Below are outward shift of the neighbours, maximum shift of a host atom and gap between filled and empty levels of 12 point defects in crystals that contain cadmium. They come from LDA calculations run in CP2K 2026.2.

| crystal | crystal structure | defect | mean outward shift of neighbours (Å) | max. shift of a host atom (Å) | gap between filled and empty levels (eV) |
|---|---|---|---|---|---|
| CdSbSe3 | – | Sb vacancy, sheet, cell of 29 atoms | -0.61 | 1.33 | 0.00 |
| Mg5ZnCdSe7 | Imm2 | Mg vacancy (site 3 of 5), cell of 27 atoms | 0.05 | 0.29 | 0.00 |
| Zn5Cd5Te8S2 | Cm | Zn vacancy (site 5 of 5), cell of 39 atoms | -0.21 | 0.42 | 0.00 |
| MgZn2Cd2Te5 | R3m | Zn vacancy (site 1 of 2), cell of 29 atoms | -0.12 | 0.31 | 0.00 |
| Cs2CdPbF6 | Fm-3m | Cd vacancy, cell of 39 atoms | 0.17 | 0.20 | 0.00 |
| ZnCdTe2 | P3m1 | Zn vacancy, cell of 35 atoms | -0.15 | 0.35 | 0.00 |
| ZnCd2Hg3Te6 | P3m1 | Cd-on-Hg antisite (site 2 of 3), cell of 36 atoms | -0.01 | 0.01 | 0.00 |
| CdPbSeS | R3m | Se vacancy, cell of 27 atoms | -0.03 | 0.24 | 0.04 |
| MgZnCd3Te5 | R3m | Zn-on-Te antisite (next to 3 Cd and 1 Zn), cell of 30 atoms | -0.16 | 0.30 | 0.06 |
| CdPb3Te2Se2 | R-3m | Te-on-Se antisite, cell of 32 atoms | 0.09 | 0.11 | 0.27 |
| Zn3Cd3SeS5 | P3m1 | Zn-on-Cd antisite (site 3 of 3), cell of 36 atoms | -0.17 | 0.18 | 0.46 |
| Cd4Te2SeS | Pmm2 | Te vacancy, cell of 31 atoms | -0.18 | 0.82 | 0.98 |

The maximum shift of a host atom ranges from 0.01 Å for the Cd-on-Hg antisite in ZnCd2Hg3Te6 to 1.33 Å for the Sb vacancy in CdSbSe3. Where the maximum shift of a host atom is larger, the outward shift of the neighbours is usually smaller. One exception involves the Mg vacancy in Mg5ZnCdSe7 and the Zn-on-Cd antisite in Zn3Cd3SeS5. Of the two, the Mg vacancy in Mg5ZnCdSe7 has the larger maximum shift of a host atom, 0.29 Å to 0.18 Å. Its outward shift of the neighbours, at 0.05 Å, is larger than the -0.17 Å of the Zn-on-Cd antisite in Zn3Cd3SeS5.